## Data brief: Debye temperature, elastic constant C11, bulk modulus and Young's modulus of crystals of space group P-43m

Below are 12 crystals of space group P-43m with their Debye temperature, elastic constant C11, bulk modulus and Young's modulus. All values were calculated with PET-OMat-S using UPET 0.3.1.

```
crystal   elastic Debye temperature (K)  C11 (GPa)  bulk modulus (GPa)  Young's modulus (GPa)
Cd4SeS3                          211.95         64                  50                   46.7
Sn3As4                           244.76         66                  37                   67.3
Ge3As4                           268.24         67                  42                   68.9
SiGe4Sn3                         267.76         79                  50                   75.8
TiSi3Ge4                         296.61         88                  63                   64.6
Be4SeS3                          616.43        148                  88                  150.8
Si7C                             653.13        167                 102                  161.5
Sc3GaN4                          501.75        187                 144                  135.9
Ge5C3                            533.96        215                 125                  215.7
Mg4MoN4                          659.96        243                 129                  195.5
W3SiC4                           301.52        283                 235                  126.0
Si5C3                            919.22        283                 159                  294.3
```

Averaged over the 4 crystals that contain carbon, the elastic constant C11 is 237 GPa. The remaining crystals average 118 GPa. The bulk modulus and the elastic constant C11 broadly move together: crystals with a higher bulk modulus generally have a higher elastic constant C11. Cd4SeS3 and Ge3As4 run against this: Cd4SeS3 has the higher bulk modulus (50 GPa against 42 GPa), yet its elastic constant C11 is lower, 64 GPa against 67 GPa.